Calculations with Stillinger-Weber in LAMMPS 22 Jul 2025 gave the surface energy and mean nearest-neighbour distance of 8 films that contain cadmium shown in the table.

\begin{tabular}{lrrrr}
\hline
crystal & crystal structure & film & surface energy (J/m²) & mean nearest-neighbour distance (Å) \\
\hline
Cd2SeS(100) & Pmn2\_1 & 8.6 Å & 0.84 & 2.55 \\
CdTe(110) & zinc blende & 11.7 Å & 0.55 & 2.82 \\
ZnCd3Se2S2(010) & Cm & 10.4 Å & 0.87 & 2.47 \\
Zn4CdSe4S(100) & Imm2 & 8.2 Å & 0.94 & 2.43 \\
Zn2Cd2Te3Se(11-20) & R3m & 11.1 Å & 0.68 & 2.64 \\
CdS(110) & zinc blende & 12.5 Å & 0.92 & 2.53 \\
Cd3SeS2(010) & Imm2 & 12.6 Å & 0.90 & 2.54 \\
CdHgS2(11-20) & P3m1 & 8.3 Å & 0.79 & 2.53 \\
\hline
\end{tabular}

Of all entries, CdTe(110) has the largest mean nearest-neighbour distance, at 2.82 Å, and Zn4CdSe4S(100) the smallest, at 2.43 Å. Crystals with a higher surface energy tend to have a smaller mean nearest-neighbour distance. CdS(110) departs from the tendency relative to ZnCd3Se2S2(010): surface energy 0.92 J/m² against 0.87 J/m², mean nearest-neighbour distance 2.53 Å against 2.47 Å. Its mean nearest-neighbour distance is thus larger although its surface energy is higher.